The defect formation energy and outward shift of the neighbours shown here were obtained from SevenNet-0 calculations in SevenNet for 18 silicon vacancies.

| crystal | crystal structure | defect | defect formation energy (eV) | mean outward shift of neighbours (Å) |
|---|---|---|---|---|
| WSiGe | Pm | Si vacancy (next to 4 Ge, 1 Si and 5 W), cell of 23 atoms | 0.7 | -0.02 |
| W4Si5Ge3 | Pm | Si vacancy (site 5 of 5), cell of 23 atoms | 0.8 | -0.01 |
| SiGe7 | P-42m | Si vacancy, −1.5% biaxial strain in the (001) plane, cell of 31 atoms | 0.9 | -0.32 |
| ZrHfTi2Si8 | Pm | Si vacancy (site 6 of 8), cell of 23 atoms | 1.0 | -0.09 |
| YPt2Si2 | P4/nmm | Si vacancy (4-fold site), cell of 29 atoms | 1.1 | 0.06 |
| Co3NiSi8 | Pmmm | Si vacancy (next to 3 Co, 1 Ni and 6 Si), cell of 23 atoms | 1.1 | -0.02 |
| CoPt3Si4 | Pm | Si vacancy (next to 1 Co and 5 Pt), cell of 31 atoms | 1.1 | 0.06 |
| Si5Ge7 | Cm | Si vacancy (site 4 of 5), cell of 35 atoms | 1.3 | -0.55 |
| ZrTiSi4 | F222 | Si vacancy (next to 9 Si, 3 Ti and 2 Zr), cell of 35 atoms | 1.3 | -0.09 |
| Nb3WSi8 | Immm | Si vacancy (site 1 of 3), cell of 35 atoms | 1.3 | -0.05 |
| Si3Ge2 | C2/m | Si vacancy (site 3 of 3), cell of 29 atoms | 1.8 | -0.23 |
| Si2Ge | Imm2 | Si vacancy (next to 2 Ge and 2 Si), cell of 29 atoms | 1.9 | -0.21 |
| CaSi2 | R-3m | Si vacancy, cell of 47 atoms | 1.9 | -0.12 |
| HfSi | Pnma | Si vacancy, cell of 31 atoms | 2.1 | -0.03 |
| Ti2NbSi2 | P4/mbm | Si vacancy, cell of 29 atoms | 2.8 | -0.02 |
| LaTaSi2O8 | I-4m2 | Si vacancy (site 2 of 2), cell of 47 atoms | 8.8 | -0.16 |
| LuTaSi2O8 | I-4 | Si vacancy (site 1 of 2), cell of 23 atoms | 12.7 | 0.23 |
| ZrHfSi2O8 | I-4m2 | Si vacancy (site 1 of 2), cell of 35 atoms | 14.3 | 0.08 |

The largest outward shift of the neighbours in the table was found for the Si vacancy in LuTaSi2O8, at 0.23 Å, while the smallest outward shift of the neighbours was that of the Si vacancy in Si5Ge7, at -0.55 Å. No clear relation between defect formation energy and outward shift of the neighbours could be seen in this table. The mean outward shift of the neighbours was -0.22 Å for the 6 crystals that contain germanium and -0.01 Å for the remaining ones.

Only neutral defects were considered, with energies given relative to exchanging atoms with the pure elements.